### Calculated shear modulus and formation energy for crystals of space group Fm-3m

For 9 crystals of space group Fm-3m, the shear modulus and formation energy were calculated with PBE, using VASP 6.6.1. The results are given in the following table.

<table>
<tr><th>crystal</th><th>shear modulus (GPa)</th><th>formation energy (eV/atom)</th></tr>
<tr><td>Na3In</td><td>4.7</td><td>−0.055</td></tr>
<tr><td>K2AlAgCl6</td><td>9.2</td><td>−1.501</td></tr>
<tr><td>Li3In</td><td>14.4</td><td>−0.252</td></tr>
<tr><td>Li3Sb</td><td>26.0</td><td>−0.643</td></tr>
<tr><td>K2NbBiO6</td><td>92.0</td><td>−1.818</td></tr>
<tr><td>NaLaTi2O6</td><td>100.8</td><td>−3.023</td></tr>
<tr><td>Sr2HfGeO6</td><td>100.8</td><td>−2.830</td></tr>
<tr><td>KLaTi2O6</td><td>104.4</td><td>−3.014</td></tr>
<tr><td>CaV2O6</td><td>105.9</td><td>−2.412</td></tr>
</table>

The data indicate that a lower shear modulus is usually found alongside a higher formation energy. CaV2O6 and NaLaTi2O6 do not follow the tendency. The formation energy is −2.412 eV/atom for CaV2O6 and −3.023 eV/atom for NaLaTi2O6, so higher for CaV2O6, while the shear modulus of CaV2O6 (105.9 GPa) is higher than that of NaLaTi2O6 (100.8 GPa). A mean formation energy of −2.619 eV/atom is found for the 5 crystals that contain oxygen, and one of −0.613 eV/atom for the others.